# Log entry, crystals of space group P-43m: minimum optical phonon frequency, transverse speed of sound, longitudinal speed of sound and Poisson's ratio

The table below lists the minimum optical phonon frequency, transverse speed of sound, longitudinal speed of sound and Poisson's ratio of 11 crystals of space group P-43m, all calculated with PET-MAD-S 1.6 in UPET.

```
crystal      min. optical phonon at Γ (cm⁻¹)  transverse speed of sound (km/s)  longitudinal speed of sound (km/s)  Poisson's ratio
Cs4SnS4                                42.77                              1.55                                 2.7           0.2506
Rb4SnS4                                50.21                              1.90                                 3.2           0.2281
Cu4SnP4                                56.81                              1.95                                 4.7           0.3985
Ti4PdPt3Sn4                            77.16                              2.42                                 4.7           0.3152
Ti4PdPt3Ge4                           102.75                              2.59                                 4.9           0.3109
In4PN3                                 98.26                              2.63                                 5.2           0.3291
InB3Sb4                                77.25                              2.73                                 4.8           0.2603
Al3InAs4                               73.45                              2.88                                 5.1           0.2673
Ti4PdPt3Si4                           112.67                              2.95                                 5.7           0.3201
Si7Ge                                 135.91                              4.45                                 7.6           0.2369
Si3SnC4                               231.67                              5.92                                 9.5           0.1781
```

The highest minimum optical phonon frequency belongs to Si3SnC4, with 231.67 cm⁻¹, and the lowest minimum optical phonon frequency to Cs4SnS4, with 42.77 cm⁻¹. The minimum optical phonon frequency and the longitudinal speed of sound mostly rise together here, with a few crystals out of step. For InB3Sb4 and Al3InAs4 the rule breaks down. The minimum optical phonon frequency is 77.25 cm⁻¹ for InB3Sb4 and 73.45 cm⁻¹ for Al3InAs4, while the longitudinal speed of sound is 4.8 km/s for InB3Sb4 and 5.1 km/s for Al3InAs4, so the longitudinal speed of sound of InB3Sb4 is lower. Each step down the group in Ti4PdPt3Si4 112.67 cm⁻¹, Ti4PdPt3Ge4 102.75 cm⁻¹, Ti4PdPt3Sn4 77.16 cm⁻¹ brings a lower value of the minimum optical phonon frequency. The mean minimum optical phonon frequency is 160.08 cm⁻¹ among the 3 crystals that contain silicon and 72.33 cm⁻¹ among the rest.